### Table of minimum direct gaps for crystals that contain strontium

The following 12 crystals that contain strontium are shown with minimum direct gaps. The calculations used LDA and were run in SIESTA. The structures were relaxed with r2SCAN before these calculations. The mean atomic mass needs no calculation. The formula alone fixes it.

```
crystal       structure  mean atomic mass (u)  minimum direct gap (eV)
SrCaHf2O6        P4/mmm                    58                    3.871
SrZr2PbO6          Pmm2                    57                    3.323
Sr2HfSnO6         Fm-3m                    57                    3.870
Sr2HfSnO6          I4/m                    57                    4.018
Sr3HfSn2O9       P4/mmm                    55                    2.059
Ba2SrHfTi2O9       Cmmm                    52                    2.159
Sr3Zr2HfO9       P4/mmm                    51                    3.561
SrSnO3           I4/mcm                    51                    1.571
Sr2HfTiO6          Pmm2                    50                    2.576
SrCaSn2O6        P4/mmm                    46                    2.030
SrHfAl2O6        P4/mmm                    42                    2.682
SrTiAl2O6        P4/mmm                    29                    0.866
```

Where the mean atomic mass is higher, the minimum direct gap is mostly larger as well. An exception is SrSnO3. It has a higher mean atomic mass than SrHfAl2O6 (51 u and 42 u), yet a smaller minimum direct gap (1.571 eV and 2.682 eV). Sr3HfSn2O9 and Sr3Zr2HfO9 break the tendency too. Sr3HfSn2O9 has the higher mean atomic mass, 55 u against 51 u. Yet its minimum direct gap is smaller: 2.059 eV against 3.561 eV. Of these crystals, 8 contain hafnium. Their mean minimum direct gap is 3.099 eV, against 1.948 eV for the others. For mean atomic mass, Ba2SrHfTi2O9 and Sr3Zr2HfO9 are close, at 52 u and 51 u. For minimum direct gap they are far apart, at 2.159 eV and 3.561 eV.